For 12 crystals that contain sulfur, band gaps were computed with WC, using FLEUR, and are collected below. Structures were relaxed beforehand with r2SCAN. The column for mean atomic mass is fixed by each formula and was not calculated.

| crystal | band gap (eV) | mean atomic mass (u) |
|---|---|---|
| ZnS (P6_3mc) | 2.018 | 48.72 |
| AlAuS2 (P6_3/mmc) | 1.464 | 72.02 |
| Zn3CdSeS3 (P3m1) | 1.222 | 60.46 |
| GaAuSnS4 (I-4) | 0.833 | 73.38 |
| AgGaS2 (R-3m) | 0.810 | 60.43 |
| Ag4SiGeS6 (P1) | 0.779 | 60.38 |
| CdPb2S3 (Immm) | 0.486 | 103.83 |
| ScInS2 (R-3m) | 0.346 | 55.97 |
| Zn2TeS (R3m) | 0.228 | 72.60 |
| AlCdSbS (R3m) | 0.159 | 73.30 |
| Co3S4 (Fd-3m) | 0.000 | 43.58 |
| TaInS2 (P6_3/mmc) | 0.000 | 89.97 |

Across these crystals, mean atomic mass and band gap do not follow each other in any evident way. Those that contain zinc, 3 in number, average a band gap of 1.156 eV. For the other crystals the mean is 0.542 eV.